Calculated band gap and mean nearest-neighbour distance for crystals that contain zinc

For 16 crystals that contain zinc, the band gap and mean nearest-neighbour distance given here come from PBE+D3(BJ) calculations run in CP2K 2026.2. The mean atomic mass needs no calculation of the crystal and is derived from the formula alone.

| crystal | structure | mean atomic mass (u) | band gap (eV) | mean nearest-neighbour distance (Å) |
|---|---|---|---|---|
| ZnH2O2 | P-3m1 | 19.9 | 2.500 | 1.206 |
| ZnCO3 | R-3c | 25.1 | 3.634 | 1.464 |
| SrCa3Zn2As4 | Amm2 | 63.8 | 0.221 | 2.558 |
| Zn4Te3S | P-43m | 84.5 | 1.073 | 2.486 |
| MgZnO2 | Pmn2_1 | 30.4 | 1.724 | 1.987 |
| ZnS | P6_422 | 48.7 | 1.556 | 2.367 |
| Zn3TeSe2 | P-3m1 | 80.3 | 0.000 | 2.683 |
| ZnSO4 | F-43m | 26.9 | 4.017 | 1.560 |
| ZnS | NiAs type | 48.7 | 0.400 | 2.534 |
| ZnSe | rock salt | 72.2 | 0.000 | 2.653 |
| ZnO | P6_422 | 40.7 | 0.349 | 2.019 |
| ZnCd2Se3 | I-4m2 | 87.9 | 0.682 | 2.567 |
| Zn2TeSe | Cm | 84.3 | 0.934 | 2.514 |
| CaZnC2O6 | R-3 | 22.5 | 4.003 | 1.488 |
| ZnSiO3 | C2/m | 28.3 | 2.793 | 1.770 |
| Zn3SeS2 | P3m1 | 56.5 | 1.485 | 2.351 |

Crystals with a higher mean atomic mass mostly have a larger mean nearest-neighbour distance as well, though not without exception. The tendency does not hold for Zn4Te3S and SrCa3Zn2As4. With a higher mean atomic mass (84.5 u against 63.8 u), Zn4Te3S still has a smaller mean nearest-neighbour distance (2.486 Å against 2.558 Å).